For 6 crystals of space group R-3, the refractive index at 193 nm, volume per atom and effective hole mass were calculated with PBEsol, using VASP, and are collected in the following table.

\begin{tabular}{lrrr}
\hline
crystal & refractive index at 193 nm & volume per atom (Å³) & hole mass (mₑ) \\
\hline
Ba2BiSbO6 & 2.21 & 15.673 & 0.853 \\
VAuO3 & 1.92 & 11.821 & 1.612 \\
VAgO3 & 2.04 & 11.581 & 1.914 \\
Mn3WO6 & 2.06 & 11.574 & 1.960 \\
ZnGeO3 & 2.28 & 9.940 & 2.107 \\
LiVO3 & 2.71 & 9.611 & 1.845 \\
\hline
\end{tabular}

- A tendency can be seen for the volume per atom to be smaller where the refractive index at 193 nm is higher.
- This does not hold for Ba2BiSbO6 and VAgO3. The refractive index at 193 nm of Ba2BiSbO6 is higher (2.21 against 2.04), but its volume per atom is larger, at 15.673 Å³ against 11.581 Å³.
- Of all crystals listed, LiVO3 has the highest refractive index at 193 nm, at 2.71, and VAuO3 the lowest, at 1.92.